# Crystals that contain thorium: volume per atom, density and formation energy

Calculations with r2SCAN in the unnamed code provide the volume per atom, density and formation energy of 13 crystals that contain thorium, which are given in the table below.

| crystal | volume per atom (Å³) | density (g/cm³) | formation energy (eV/atom) |
|---|---|---|---|
| ThLaIr6B4 (P6/mmm) | 13.9 | 15.56 | -0.7271 |
| ThPb (CsCl type) | 30.4 | 11.99 | -0.2843 |
| Th2In (I4/mcm) | 30.8 | 10.40 | -0.2865 |
| Th2Si (I4/mcm) | 27.3 | 9.99 | -0.5638 |
| ThCu2Ge2 (P4/nmm) | 17.6 | 9.53 | -0.5196 |
| Th2BiPTe2 (P-4m2) | 28.9 | 9.17 | -1.1557 |
| ThPSe (P4/nmm) | 23.4 | 8.07 | -1.6400 |
| ThNCl (P4/nmm) | 19.5 | 7.98 | -2.4480 |
| Th2Al5Pt (Amm2) | 20.9 | 7.88 | -0.6445 |
| ThCr2B6 (Immm) | 9.4 | 7.84 | -0.5568 |
| Th2P2SeS (P2_1/m) | 22.6 | 7.80 | -1.7092 |
| ThC12 (Fm-3m) | 7.5 | 6.43 | 1.9023 |
| ThSi (P6_3/mmc) | 33.9 | 6.38 | -0.2903 |

ThC12 shows the highest formation energy in the table (1.9023 eV/atom), while the lowest belongs to ThNCl (-2.4480 eV/atom). No clear connection between the volume per atom and the formation energy can be seen among these crystals. Of the crystals in the table, 3 contain phosphorus. Their mean formation energy is -1.5016 eV/atom, and that of the others -0.4419 eV/atom.